For 6 sheets that contain tellurium, minimum direct gap and effective electron mass were computed with rVV10, using VASP, and are collected below.

| crystal | form | minimum direct gap (eV) | electron mass (mₑ) |
|---|---|---|---|
| Bi2Te3 | single layer | 0.991 | 0.08 |
| WTe2 | 2 layers | 0.948 | 0.32 |
| YSiTe3 | 3 layers | 0.883 | 0.34 |
| SnBiSbTe4 | single layer | 0.829 | 0.10 |
| MoTeS | 3 layers | 0.580 | 0.74 |
| PdPtTe4O10 | 2 layers | 0.470 | 1.02 |

As a rule, though with exceptions, the effective electron mass is smaller in crystals whose minimum direct gap is larger. An exception is WTe2 against SnBiSbTe4. Its minimum direct gap is larger (0.948 eV against 0.829 eV), yet its effective electron mass is larger (0.32 mₑ against 0.10 mₑ).